Listed below are the Fermi velocity, density of states near the Fermi level and lattice parameter a of 12 crystals with the Heusler structure that contain palladium, as calculated with r2SCAN using VASP 6.6.1. The mean atomic mass is not a calculated quantity. It follows directly from the chemical formula.

| crystal | mean Fermi velocity (×10⁵ m/s) | DOS within 0.2 eV of the Fermi level (states/eV per atom) | mean atomic mass (u) | a (Å) |
|---|---|---|---|---|
| AlCuPd2 | 7.67 | 0.4 | 75.8 | 6.0149 |
| CuPd2Ge | 8.02 | 0.4 | 87.3 | 6.0619 |
| LiGa2Pd | 11.19 | 0.2 | 63.2 | 6.1096 |
| InCuPd2 | 8.52 | 0.4 | 97.8 | 6.2610 |
| Mg2PdPt | 8.18 | 0.3 | 87.5 | 6.2842 |
| LiPd2Sn | 9.12 | 0.4 | 84.6 | 6.2967 |
| TiPd2Sn | 3.72 | 0.6 | 94.9 | 6.4258 |
| InAuPd2 | 9.50 | 0.4 | 131.2 | 6.4489 |
| AuHgPd2 | 8.03 | 0.3 | 152.6 | 6.4760 |
| ScPd2Sn | 5.30 | 0.5 | 94.1 | 6.5444 |
| AuPd2Bi | 8.56 | 0.3 | 154.7 | 6.6335 |
| LuPd2Sn | 6.12 | 0.4 | 126.6 | 6.6724 |

The lattice parameter a ranges from 6.0149 Å for AlCuPd2 to 6.6724 Å for LuPd2Sn. Where the mean atomic mass is higher, the lattice parameter a is mostly larger too. An exception to this trend is InCuPd2: its mean atomic mass is higher than that of LiPd2Sn (97.8 u vs 84.6 u), yet its lattice parameter a is smaller (6.2610 Å vs 6.2967 Å).